For 13 point defects in crystals that contain titanium I calculated the density of states near the Fermi level, change in volume per atom and distance to the site's neighbours with r2SCAN, running the calculations in the unnamed plane-wave code. The results are in the table that follows.

| crystal | crystal structure | defect | DOS within 0.4 eV of the Fermi level (states/eV per atom) | change in volume (%) | mean distance to neighbours (Å) |
|---|---|---|---|---|---|
| Ti5Ga4 | P6_3/mcm | In-doped, cell of 36 atoms | 0.925 | 1.64 | 2.9221 |
| Hf2Ti4C3N3 | C2 | B-doped, cell of 36 atoms | 0.270 | 0.97 | 2.2239 |
| Ti2TaVSi4 | Pmm2 | Nb-doped, cell of 32 atoms | 0.498 | 1.34 | 2.8141 |
| Ti | hcp | 2.08% Sr | 1.146 | 1.81 | 3.0458 |
| Ti2SiGe | Pmmm | Zn-doped, cell of 32 atoms | 0.576 | -0.32 | 2.7799 |
| Ti4C3N | R-3m | B-doped, cell of 32 atoms | 0.165 | 1.06 | 2.1879 |
| Zr3HfTiN5 | R3m | Mo-doped, cell of 40 atoms | 0.332 | -0.64 | 2.2808 |
| Ti3TaSi3Ge | Pmm2 | Ga-doped, cell of 32 atoms | 0.534 | -0.19 | 2.7795 |
| Ti3TaSi4 | Pmmm | Zr-doped, cell of 32 atoms | 0.545 | 1.01 | 2.8461 |
| TiTa3C4 | Pmmm | Hf-doped, cell of 32 atoms | 0.281 | 0.69 | 2.2563 |
| ZrHfTi4N6 | C2/m | 8.33% C | 0.366 | 0.63 | 2.1820 |
| Ti2In5 | P4/mbm | 25% Zr | 0.604 | 2.66 | 3.0883 |
| TiC | rock salt | S-doped, cell of 54 atoms | 0.171 | 1.73 | 2.3179 |

On the whole, the density of states near the Fermi level is higher where the distance to the site's neighbours is larger, though not in every case. S-doped TiC and ZrHfTi4N6 with 8.33% C go against this: with 2.3179 Å against 2.1820 Å, S-doped TiC has the larger distance to the site's neighbours, while its density of states near the Fermi level (0.171 states/eV per atom) is lower than that of ZrHfTi4N6 with 8.33% C (0.366 states/eV per atom). If I take the 4 crystals that contain nitrogen, their distances to the site's neighbours average 2.2187 Å. For the rest of the table the average is 2.7611 Å. The distance to the site's neighbours ranges from 2.1820 Å for ZrHfTi4N6 with 8.33% C to 3.0883 Å for Ti2In5 with 25% Zr.